Volume per atom and density calculated for crystals that contain aluminium

Calculated values of the volume per atom and density for 12 crystals that contain aluminium are summarized below. The calculations used PBE+D3(BJ) as implemented in VASP. Only the mean atomic mass is not a computed quantity here, as it is determined by the formula.

```
crystal,volume per atom (Å³),mean atomic mass (u),density (g/cm³)
AlSe4 (P4/mmm),23.0,68.57,4.9
Ti3Al (Fm-3m),15.9,42.65,4.5
YAl2 (cubic Laves),19.6,47.62,4.0
Al2O3 (R-3c),8.6,20.39,3.9
TiAl3 (Cu3Au type),15.1,32.20,3.5
Al2O3 (Pmm2),9.6,20.39,3.5
Al2O3 (P6_3/mmc),10.3,20.39,3.3
ScAl3 (Cu3Au type),16.6,31.48,3.1
Al2O3 (Pnnm),13.1,20.39,2.6
Be2Al (P6/mmm),10.5,15.00,2.4
Al2H2Cl (P3m1),14.0,18.29,2.2
AlCl (rock salt),29.9,31.22,1.7
```

In general, the volume per atom is larger where the mean atomic mass is higher, with some exceptions. Compared with AlCl, Ti3Al has a higher mean atomic mass (42.65 u versus 31.22 u) but a volume per atom that is smaller (15.9 Å³ versus 29.9 Å³), contrary to the general tendency. The tendency likewise fails for Al2O3 (R-3c) and Be2Al. At 20.39 u, the mean atomic mass of Al2O3 (R-3c) is higher than the 15.00 u of Be2Al, while its volume per atom, at 8.6 Å³, is smaller than that of Be2Al (10.5 Å³). The volume per atom ranges from 8.6 Å³ for Al2O3 (R-3c) to 29.9 Å³ for AlCl.